Calculated maximum shift of a host atom, defect formation energy and outward shift of the neighbours of germanium vacancies in crystals that contain germanium

Here we have calculated the maximum shift of a host atom, defect formation energy and outward shift of the neighbours for 16 germanium vacancies in crystals that contain germanium, using PBEsol as the method and GPAW as the program, and collected the results in a table.

\begin{tabular}{lrrrrr}
\hline
crystal & crystal structure & defect & max. shift of a host atom (Å) & defect formation energy (eV) & mean outward shift of neighbours (Å) \\
\hline
Ge3Sn & P6\_3mc & Ge vacancy (next to 3 Ge and 1 Sn), cell of 31 atoms & 2.015 & 1.658 & -0.5 \\
Si4Ge3Sn & P3m1 & Ge vacancy (next to 4 Si), cell of 31 atoms & 0.381 & 3.036 & -0.2 \\
SiGe & Cm & Ge vacancy (site 1 of 4), cell of 31 atoms & 0.339 & 3.176 & -0.3 \\
Ge & P6\_3/mmc & Ge vacancy, +1.5\% biaxial strain in the (0001) plane, cell of 35 atoms & 0.453 & 2.350 & -0.3 \\
Ge5Sn & P3m1 & Ge vacancy (site 3 of 5), cell of 23 atoms & 1.103 & 2.234 & -0.5 \\
SiGe2Pb & R3m & Ge vacancy (next to 3 Pb and 1 Si), cell of 27 atoms & 0.521 & 0.133 & -0.4 \\
Pt2Ge & P-62m & Ge vacancy (site 1 of 2), cell of 26 atoms & 0.566 & 2.683 & -0.1 \\
SiGe3 & P-6m2 & Ge vacancy (next to 1 Ge and 3 Si), cell of 31 atoms & 0.361 & 2.957 & -0.3 \\
Si7Ge5 & Cm & Ge vacancy (site 5 of 5), cell of 35 atoms & 2.043 & 2.724 & -0.6 \\
GeO2 & P4\_2/mnm & Ge vacancy, cell of 23 atoms & 0.086 & 11.744 & 0.1 \\
SiGe2 & I4\_1/amd & Ge vacancy, cell of 29 atoms & 0.477 & 3.008 & -0.4 \\
Ge7C & P3m1 & Ge vacancy (site 2 of 7), cell of 31 atoms & 0.407 & 1.637 & -0.4 \\
SiGe7 & Pmm2 & Ge vacancy (site 4 of 5), +3\% biaxial strain in the (100) plane, cell of 31 atoms & 0.457 & 3.245 & -0.3 \\
WMoSi2Ge2 & P4mm & Ge vacancy (next to 1 Mo, 5 Si and 4 W), cell of 23 atoms & 0.223 & 2.416 & -0.1 \\
SiGeO4 & P-42\_1m & Ge vacancy, cell of 23 atoms & 0.106 & 11.086 & 0.1 \\
ZrGeSb & P4/nmm & Ge vacancy, cell of 23 atoms & 0.040 & 2.189 & 0.0 \\
\hline
\end{tabular}

In most cases, the crystal with the larger outward shift of the neighbours of a pair is also the one whose maximum shift of a host atom is smaller, so one property tends to fall as the other rises. An exception can be found in the Ge vacancy in Pt2Ge and the Ge vacancy in Ge7C. With -0.1 Å, the Ge vacancy in Pt2Ge has a larger outward shift of the neighbours than the Ge vacancy in Ge7C with -0.4 Å, yet its maximum shift of a host atom (0.566 Å) is larger than the maximum shift of a host atom of the Ge vacancy in Ge7C (0.407 Å).